### Results for crystals that contain iridium: maximum atomic spin moment and density of states near the Fermi level

Listed here are the maximum atomic spin moment and density of states near the Fermi level of 12 crystals that contain iridium. Each value was computed with PBEsol in Quantum ESPRESSO 7.5.

| crystal | structure | max. spin moment of an atom (μB) | DOS within 0.2 eV of the Fermi level (states/eV per atom) |
|---|---|---|---|
| Al2FeIr | Heusler | 0.23 | 0.6 |
| Al5CoCuPt2Ir | Pm | 0.42 | 0.3 |
| Al5Ni2IrRu | Pmm2 | 0.68 | 0.7 |
| CoIr3Si2Ge2 | P4mm | 0.73 | 0.8 |
| V2IrRuO6 | R3 | 1.19 | 0.6 |
| Ti4FeCoIr2 | R-3m | 1.27 | 0.7 |
| Co3Ir4Ru | P2 | 1.41 | 1.3 |
| ZrVIrSi2 | I-4m2 | 1.45 | 0.7 |
| CoIr2Ru2 | R3m | 1.51 | 1.1 |
| Co2PtIr | I-4m2 | 1.60 | 1.5 |
| Co4Ir | I4/mmm | 1.77 | 1.3 |
| Co2NiIr | P3m1 | 1.81 | 1.2 |

Crystals with a larger maximum atomic spin moment mostly have a higher density of states near the Fermi level too. Compare V2IrRuO6 and Al5Ni2IrRu. The maximum atomic spin moment is larger for V2IrRuO6 (1.19 μB) than for Al5Ni2IrRu (0.68 μB). The density of states near the Fermi level is lower for V2IrRuO6 (0.6 states/eV per atom) than for Al5Ni2IrRu (0.7 states/eV per atom). The 3 crystals that contain aluminium have a mean density of states near the Fermi level of 0.5 states/eV per atom. The rest average 1.0 states/eV per atom. The density of states near the Fermi level ranges from 0.3 states/eV per atom for Al5CoCuPt2Ir to 1.5 states/eV per atom for Co2PtIr.